# Calculated formation energy, mean nearest-neighbour distance and Poisson's ratio of crystals that contain zinc

The table below lists the formation energy, mean nearest-neighbour distance and Poisson's ratio of 12 crystals that contain zinc, calculated with SevenNet-0 in SevenNet 0.13.0.

```json
[
  {"crystal": "Zn2AlCuTe4", "structure": "Aem2", "formation energy (eV/atom)": -0.43, "mean nearest-neighbour distance (Å)": 2.605, "Poisson's ratio": 0.343},
  {"crystal": "Na2ZnGeO4", "structure": "C222_1", "formation energy (eV/atom)": -1.75, "mean nearest-neighbour distance (Å)": 1.934, "Poisson's ratio": 0.342},
  {"crystal": "TiZnO3", "structure": "R-3c", "formation energy (eV/atom)": -2.36, "mean nearest-neighbour distance (Å)": 1.960, "Poisson's ratio": 0.317},
  {"crystal": "ZnBe2Cd2Te5", "structure": "R3m", "formation energy (eV/atom)": -0.39, "mean nearest-neighbour distance (Å)": 2.576, "Poisson's ratio": 0.359},
  {"crystal": "Zn6Te5Se", "structure": "C2/m", "formation energy (eV/atom)": -0.24, "mean nearest-neighbour distance (Å)": 2.785, "Poisson's ratio": 0.352},
  {"crystal": "MgZnCd4O6", "structure": "Cm", "formation energy (eV/atom)": -1.38, "mean nearest-neighbour distance (Å)": 2.074, "Poisson's ratio": 0.387},
  {"crystal": "MgZnGeSnO6", "structure": "R3", "formation energy (eV/atom)": -1.85, "mean nearest-neighbour distance (Å)": 1.975, "Poisson's ratio": 0.331},
  {"crystal": "ZnAl2O4", "structure": "spinel", "formation energy (eV/atom)": -2.66, "mean nearest-neighbour distance (Å)": 1.939, "Poisson's ratio": 0.293},
  {"crystal": "Mg2ZnCd3Se6", "structure": "P2/m", "formation energy (eV/atom)": -0.69, "mean nearest-neighbour distance (Å)": 2.643, "Poisson's ratio": 0.252},
  {"crystal": "EuZn2AsP", "structure": "P3m1", "formation energy (eV/atom)": -0.73, "mean nearest-neighbour distance (Å)": 2.607, "Poisson's ratio": 0.338},
  {"crystal": "Zn3Ga2GeO8", "structure": "Cm", "formation energy (eV/atom)": -1.61, "mean nearest-neighbour distance (Å)": 1.949, "Poisson's ratio": 0.363},
  {"crystal": "K2ZnH4", "structure": "I4/mmm", "formation energy (eV/atom)": -0.17, "mean nearest-neighbour distance (Å)": 2.096, "Poisson's ratio": 0.259}
]
```

Poisson's ratio and formation energy do not appear to be related in any clear way here.